For each of the 7 point defects in crystals that contain bismuth below, the density of states near the Fermi level and distance to the site's neighbours were calculated with LDA, using GPAW.

```
crystal   crystal structure                            defect  DOS within 0.4 eV of the Fermi level (states/eV per atom)  mean distance to neighbours (Å)
Cu2AuBi3              P-3m1                            25% Li                                                       0.43                             2.82
Bi2Se                 P-3m1                          12.5% Fe                                                       0.63                             2.66
Pt2Bi3             P6_3/mmc                          16.7% Pb                                                       0.49                             2.81
InBi                 P4/nmm                            25% Sn                                                       0.44                             3.14
CdGeBi2               P-4m2                            25% Sn                                                       0.43                             2.96
GaInBi2                 R3m                          12.5% Se                                                       0.21                             2.70
Bi3Se4                    –  S-doped, sheet, cell of 28 atoms                                                       0.32                             2.70
```

Knowing the distance to the site's neighbours of a crystal in this set gives little indication of its density of states near the Fermi level. The highest density of states near the Fermi level here belongs to Bi2Se with 12.5% Fe (0.63 states/eV per atom), and the lowest to GaInBi2 with 12.5% Se (0.21 states/eV per atom).